This entry holds the transverse speed of sound, formation energy, volume per atom and density of 14 crystals of space group P-1, as calculated with MACE-MPA-0 in MACE 0.3.16.

```
crystal       transverse speed of sound (km/s)  formation energy (eV/atom)  volume per atom (Å³)  density (g/cm³)
HfSiSn2O8                                  3.8                       -2.36                 10.42            7.595
HfSi2SnO8                                  4.4                       -2.67                 10.11            6.591
LiZnP2HO7                                  2.9                       -2.14                 10.76            3.181
Hf2TiNbO8                                  3.4                       -3.29                 12.18            7.109
CaCd3C4O12                                 2.6                       -1.73                 12.53            4.090
HfTiSn2O8                                  3.7                       -2.60                 12.13            6.752
Sc8AlInN10                                 5.5                       -1.63                 11.32            4.707
TiTa2NbO8                                  3.2                       -2.85                 11.82            7.383
LaYH2O4                                    3.0                       -2.77                 12.49            4.883
Sr2ZrHfP4                                  3.1                       -1.05                 23.00            5.134
MgZnH4Se2O10                               2.7                       -1.32                 11.35            3.346
MgGe2O5                                    4.0                       -2.08                 10.55            4.911
LaB2BrO4                                   2.8                       -2.83                 14.52            4.351
ZrGe2SnO8                                  4.2                       -2.10                 10.40            6.429
```

On the whole, the transverse speed of sound falls as the volume per atom rises: where the volume per atom is larger, the transverse speed of sound is mostly lower. For Hf2TiNbO8 and LiZnP2HO7 the order is different: Hf2TiNbO8 has the larger volume per atom (12.18 Å³ versus 10.76 Å³), while its transverse speed of sound (3.4 km/s) is higher than that of LiZnP2HO7 (2.9 km/s). Sc8AlInN10 has the highest transverse speed of sound here, at 5.5 km/s, and CaCd3C4O12 the lowest, at 2.6 km/s. Among the 3 crystals that contain hydrogen, the mean transverse speed of sound is 2.9 km/s, compared with 3.7 km/s for the remaining ones.